For 12 gold-doped crystals, the maximum atomic spin moment, distance to the site's neighbours and change in volume per atom were calculated with HSE06 in the unnamed plane-wave code, and the results are collected in the following table.

| crystal | crystal structure | defect | max. spin moment of an atom (μB) | mean distance to neighbours (Å) | change in volume (%) |
|---|---|---|---|---|---|
| WO3 | P4/ncc | Au-doped, cell of 32 atoms | 0.779 | 1.929 | −1.138 |
| Mg2CdSeS2 | Cmc2_1 | Au-doped, cell of 36 atoms | 0.271 | 2.569 | 0.063 |
| Ca2SnO4 | Pbam | Au-doped, cell of 28 atoms | 0.345 | 2.139 | 0.125 |
| VPt3 | I4/mmm | Au-doped, cell of 32 atoms | 1.895 | 2.793 | 0.253 |
| ZnO | wurtzite | Au-doped, cell of 36 atoms | 0.369 | 2.220 | 1.563 |
| PbTiO3 | P4mm | Au-doped, cell of 40 atoms | 0.697 | 2.052 | 1.732 |
| BeSe | zinc blende | Au-doped, cell of 54 atoms | 0.183 | 2.495 | 1.736 |
| BiFeO3 | R3c | Au-doped, cell of 40 atoms | 4.064 | 2.164 | 2.015 |
| ZrO2 | P4_2/nmc | Au-doped, cell of 48 atoms | 0.373 | 1.990 | 2.124 |
| InGaZnO4 | R3m | Au-doped, cell of 28 atoms | 0.532 | 2.206 | 2.342 |
| MnNiHO3 | Cmc2_1 | Au-doped, cell of 24 atoms | 3.451 | 2.146 | 2.822 |
| SiO2 | rutile | Au-doped, cell of 48 atoms | 0.474 | 1.977 | 3.571 |

When the entries are compared, no systematic connection is found between the maximum atomic spin moment and the change in volume per atom. Of all entries, the maximum atomic spin moment of Au-doped BiFeO3 is the largest, with 4.064 μB. The maximum atomic spin moment of Au-doped BeSe is the smallest, with 0.183 μB.